Calculated surface energy and mean nearest-neighbour distance of 8 films with (110) faces that contain nickel. Method EAM, program LAMMPS 22 Jul 2025.

| crystal | crystal structure | film | surface energy (J/m²) | mean nearest-neighbour distance (Å) |
|---|---|---|---|---|
| CoNiPd2(110) | Pmmm | 6.4 Å | 1.6 | 2.592 |
| FeNiPt2(110) | Pmmm | 8.6 Å | 2.4 | 2.542 |
| Co2NiPd(110) | Pmmm | 8.3 Å | 1.7 | 2.512 |
| FeNi2Pt(110) | Imma | 8.5 Å | 2.2 | 2.502 |
| CoNiCu2(110) | Pmmm | 6.1 Å | 1.7 | 2.493 |
| Fe4Ni(110) | I4/m | 13.3 Å | 1.8 | 2.435 |
| FeNi(110) | P4/nmm | 7.0 Å | 1.8 | 2.422 |
| Fe4Ni3(110) | C2/m | 7.9 Å | 1.8 | 2.408 |

- FeNiPt2(110) has the highest surface energy (2.4 J/m²), and CoNiPd2(110) has the lowest surface energy (1.6 J/m²).
- No clear link between mean nearest-neighbour distance and surface energy appears here.
- Averaged over the 5 crystals that contain iron, surface energy is 2.0 J/m². The remaining crystals average 1.7 J/m².